Listed: defect formation energy, maximum shift of a host atom and maximum gap near the Fermi level of 7 point defects in crystals that contain indium. All values were calculated with r2SCAN in GPAW.

<table>
<tr><th>crystal</th><th>crystal structure</th><th>defect</th><th>defect formation energy (eV)</th><th>max. shift of a host atom (Å)</th><th>max. gap near the Fermi level (eV)</th></tr>
<tr><td>Y2InN3</td><td>P-3m1</td><td>Y-on-In antisite, cell of 24 atoms</td><td>-3.81</td><td>0.0</td><td>1.418</td></tr>
<tr><td>InAlN2</td><td>P3m1</td><td>Al-on-In antisite, cell of 36 atoms</td><td>-3.33</td><td>0.2</td><td>1.565</td></tr>
<tr><td>Al2GaInSe6</td><td>R3</td><td>H interstitial, cell of 31 atoms</td><td>1.40</td><td>0.4</td><td>0.758</td></tr>
<tr><td>KInTe2</td><td>I4/mcm</td><td>K-on-In antisite, cell of 32 atoms</td><td>1.50</td><td>0.5</td><td>1.362</td></tr>
<tr><td>InCuGeSe4</td><td>I-4</td><td>Cu-on-In antisite, cell of 35 atoms</td><td>1.97</td><td>0.2</td><td>1.052</td></tr>
<tr><td>Al5InAs6</td><td>Cm</td><td>As vacancy (site 2 of 6), cell of 23 atoms</td><td>3.10</td><td>0.9</td><td>0.538</td></tr>
<tr><td>AlGa2In2As5</td><td>Cm</td><td>As vacancy (next to 3 Ga and 1 In), cell of 29 atoms</td><td>3.30</td><td>1.0</td><td>0.428</td></tr>
</table>

As a rule, the maximum shift of a host atom rises with the defect formation energy in this table. Against the tendency, the maximum shift of a host atom of the Cu-on-In antisite in InCuGeSe4 is smaller than that of the H interstitial in Al2GaInSe6 (0.2 Å against 0.4 Å), although the Cu-on-In antisite in InCuGeSe4 has the higher defect formation energy (1.97 eV against 1.40 eV).